## Table of shear modulus, elastic constant C13 and bulk modulus for crystals of space group P-6m2

These are my SevenNet-l3i5 results from SevenNet for 14 crystals of space group P-6m2, listing the shear modulus, elastic constant C13 and bulk modulus of each.

| crystal | shear modulus (GPa) | C13 (GPa) | bulk modulus (GPa) |
|---|---|---|---|
| Sc2AlGaO6 | 86 | 136.74 | 186.08 |
| TiNbAlC | 69 | 102.44 | 150.95 |
| FeNi2Pt | 66 | 88.39 | 161.34 |
| Al2Co3Rh3 | 51 | 135.05 | 187.35 |
| Ti2S2O | 42 | 42.09 | 107.05 |
| La2HS2F | 36 | 39.42 | 78.47 |
| Sc2CoGeN4 | 36 | 140.14 | 171.38 |
| HfZnIn2O6 | 32 | 102.92 | 146.47 |
| Sc6BiSb | 22 | 51.82 | 70.82 |
| Al3Cu3Ru2 | 19 | 77.65 | 125.01 |
| InNi4Si | 18 | 86.96 | 159.18 |
| Zr6BiSb | 17 | 81.84 | 104.44 |
| Ca3TiP2C | 16 | 54.74 | 68.25 |
| GaRu6Sn | 16 | 214.36 | 244.25 |

The elastic constant C13 ranges from 39.42 GPa for La2HS2F up to 214.36 GPa for GaRu6Sn. As a rough trend, the entries with a higher bulk modulus also have a higher elastic constant C13. One case that doesn't fit is FeNi2Pt compared with HfZnIn2O6. The bulk modulus of FeNi2Pt is 161.34 GPa and that of HfZnIn2O6 is 146.47 GPa, but the elastic constant C13 of FeNi2Pt (88.39 GPa) is lower than the 102.92 GPa of HfZnIn2O6. Al2Co3Rh3 and Sc2CoGeN4 break the trend as well. Al2Co3Rh3 has the higher bulk modulus of the two (187.35 GPa vs. 171.38 GPa), but its elastic constant C13 of 135.05 GPa is lower than the 140.14 GPa I get for Sc2CoGeN4.